## Results for crystals that contain potassium: band gaps

Calculations with LAK in VASP gave the band gaps of 8 crystals that contain potassium. These values are collected in the table. All structures had first been relaxed with PBEsol. Unlike the other columns, the mean atomic mass is fixed by the formula. It was not calculated.

| crystal | band gap (eV) | mean atomic mass (u) |
|---|---|---|
| KNbO3 (Amm2) | 2.53 | 36.00 |
| KRu2BiO6 (P4/mmm) | 0.00 | 54.62 |
| KNaCl2 (P4/mmm) | 5.52 | 33.25 |
| K3W2Br10O (I4/mmm) | 0.00 | 81.25 |
| KScO2 (R-3m) | 4.32 | 29.01 |
| K4ClF3 (Pm-3m) | 5.99 | 31.10 |
| KAg2PS4 (I-42m) | 2.09 | 51.76 |
| K2MnAgF6 (Fm-3m) | 0.00 | 35.50 |

In most pairs of crystals, the one with the larger band gap has the lower mean atomic mass. KAg2PS4 and K2MnAgF6 break the tendency. With 2.09 eV, the band gap of KAg2PS4 is larger than the 0.00 eV of K2MnAgF6. Its mean atomic mass, 51.76 u, is higher than the 35.50 u of K2MnAgF6.